6 crystals of space group P6_3/mmc that contain antimony were calculated with PBE in VASP. The table gives their mean nearest-neighbour distance and maximum zone-centre phonon frequency without LO shift.

```
crystal  mean nearest-neighbour distance (Å)  max. phonon at Γ, no LO shift (cm⁻¹)
LiBeSb                                  2.62                                545.71
Li3Sb                                   2.70                                415.32
NaHgSb                                  3.06                                130.67
K3Sb                                    3.57                                128.15
KHgSb                                   3.17                                119.70
CsHgSb                                  3.29                                109.82
```

A higher maximum zone-centre phonon frequency without LO shift tends to go with a smaller mean nearest-neighbour distance in this set. K3Sb and KHgSb go against this: K3Sb has the higher maximum zone-centre phonon frequency without LO shift (128.15 cm⁻¹ against 119.70 cm⁻¹), yet its mean nearest-neighbour distance is larger, 3.57 Å against 3.17 Å. The mean nearest-neighbour distance ranges from 2.62 Å for LiBeSb to 3.57 Å for K3Sb.